The values of density, lattice parameter a and band gap in this table are calculated, not measured. They come from PBE runs in VASP for 7 crystals of space group Pmmm that contain fluorine. Mean atomic masses are taken from the formulas.

| crystal | density (g/cm³) | mean atomic mass (u) | a (Å) | band gap (eV) |
|---|---|---|---|---|
| Zr2Pb2N3F3 | 7.49 | 69.6 | 4.1357 | 0.000 |
| ZrTeO4F2 | 4.04 | 40.1 | 3.9312 | 0.000 |
| HfMoO4F2 | 4.94 | 47.1 | 3.8962 | 0.000 |
| HfPb3F10 | 8.10 | 70.7 | 3.8222 | 3.216 |
| Sr3HfF10 | 5.39 | 45.1 | 3.8189 | 5.159 |
| HfSn3F10 | 6.13 | 51.8 | 3.7744 | 2.219 |
| HfGe3F10 | 5.58 | 41.9 | 3.6842 | 2.710 |

A larger lattice parameter a usually goes with a smaller band gap here. This is a tendency, not a strict rule. HfPb3F10 has a larger lattice parameter a than HfSn3F10, at 3.8222 Å against 3.7744 Å. Yet its band gap is larger, at 3.216 eV against 2.219 eV. Along HfGe3F10 2.710 eV, HfSn3F10 2.219 eV, HfPb3F10 3.216 eV, only one element changes, each time to the next one down its group. The band gap goes up at some steps and down at others. Some of these crystals exist only on paper. The calculations do not tell which of them can be made.